### Computed maximum zone-centre phonon frequency without LO shift, formation energy, volume per atom and density for crystals that contain tellurium

We computed the maximum zone-centre phonon frequency without LO shift, formation energy, volume per atom and density of 7 crystals that contain tellurium at the PBE+D3(BJ) level in VASP, and the table gathers the values.

| crystal | structure | max. phonon at Γ, no LO shift (cm⁻¹) | formation energy (eV/atom) | volume per atom (Å³) | density (g/cm³) |
|---|---|---|---|---|---|
| WMoTe2Se2 | P3m1 | 319.84 | -0.37 | 21.9 | 8.74 |
| SnTeSe | P6_3mc | 164.76 | -0.10 | 27.4 | 6.58 |
| As2Te3 | C2/m | 190.72 | -0.01 | 27.4 | 6.45 |
| GaInTeSe | P-3m1 | 248.15 | -0.33 | 29.6 | 5.49 |
| Sb4Te5Se | P2/m | 174.41 | -0.15 | 30.6 | 6.53 |
| BiSbTe2Se | P2/m | 167.57 | -0.25 | 30.8 | 7.18 |
| GaInTe2 | P6_3mc | 246.28 | -0.26 | 32.6 | 5.61 |

The formation energy ranges from -0.37 eV/atom for WMoTe2Se2 to -0.01 eV/atom for As2Te3. Crystals with a higher formation energy mostly show a lower maximum zone-centre phonon frequency without LO shift, although not every pair need follow this. As2Te3 and BiSbTe2Se run against this pattern. As2Te3 has the higher formation energy (-0.01 eV/atom vs. -0.25 eV/atom), and still its maximum zone-centre phonon frequency without LO shift, 190.72 cm⁻¹, is higher than the 167.57 cm⁻¹ found for BiSbTe2Se.